Calculated volume per atom, density and formation energy in crystals of three elements

Calculations with PBE+D3(BJ) in the unnamed code gave volume per atom, density and formation energy for 8 crystals of three elements. The table collects the results. The mean atomic mass is not a calculated result. It follows from the formula.

| crystal | volume per atom (Å³) | density (g/cm³) | mean atomic mass (u) | formation energy (eV/atom) |
|---|---|---|---|---|
| FeCoO4 (P2/m) | 10.4 | 4.780 | 30 | -1.0224 |
| InCuCl4 (P2/m) | 23.0 | 3.859 | 53 | -0.9126 |
| ZrHfS4 (P2/m) | 21.7 | 5.068 | 66 | -1.6849 |
| ReSeS (P3m1) | 17.8 | 9.256 | 99 | -0.2584 |
| NbCoTe2 (P2_1/c) | 21.2 | 7.957 | 102 | -0.3723 |
| Ga4GeTe8 (C2/m) | 33.4 | 5.248 | 106 | -0.0744 |
| ZrWTe4 (Pmn2_1) | 26.0 | 8.351 | 131 | -0.3557 |
| InBiTe3 (C2/m) | 32.1 | 7.320 | 141 | -0.2240 |

The volume per atom is largest for Ga4GeTe8 (33.4 Å³). It is smallest for FeCoO4 (10.4 Å³). The table shows a tendency. As the mean atomic mass grows, the volume per atom mostly grows as well.

Compare ReSeS with InCuCl4. The mean atomic mass of ReSeS is higher: 99 u against 53 u. The volume per atom of ReSeS is smaller: 17.8 Å³ against 23.0 Å³. Split the table by whether the crystals contain tellurium. The 4 that do have a mean volume per atom of 28.2 Å³. The others have a mean of 18.2 Å³.